Calculated electron affinity and band gap of films with (110) faces

Here I collect 11 films with (110) faces together with their electron affinity and band gap. All values come from my own r2SCAN calculations in VASP.

| crystal | crystal structure | film | electron affinity (eV) | band gap (eV) |
|---|---|---|---|---|
| RbKIBr(110) | P4/mmm | 13.8 Å | 1.3 | 4.729 |
| Ta2O5(110) | C2/c | 9.1 Å | 3.4 | 3.474 |
| NaNO2(110) | Imm2 | 9.1 Å | 3.1 | 2.866 |
| GaCuSe2(110) | I-42d | 4.0 Å | 3.5 | 2.303 |
| CdS(110) | zinc blende | 6.2 Å | 3.9 | 2.156 |
| GaN(110) | zinc blende | 8.0 Å | 4.0 | 1.875 |
| LiInO2(110) | I4_1/amd | 4.6 Å | 3.7 | 1.449 |
| InCuSe2(110) | I-42d | 6.1 Å | 4.4 | 0.953 |
| CdGeAs2(110) | I-42d | 8.6 Å | 4.4 | 0.807 |
| Al2Ga3N5(110) | – | 8 Å, Al at the surface | 4.4 | 0.287 |
| Al3As2N(110) | – | 12 Å, N at the surface | 4.5 | 0.251 |

At one end of the range in electron affinity stands Al3As2N(110) with 4.5 eV, at the other RbKIBr(110) with 1.3 eV. As a rough rule, the larger the band gap, the smaller the electron affinity, with some exceptions. Compare Ta2O5(110) and NaNO2(110). The band gap is 3.474 eV for Ta2O5(110) and 2.866 eV for NaNO2(110), the electron affinity 3.4 eV and 3.1 eV. Here the crystal with the larger band gap has the larger electron affinity, contrary to the trend.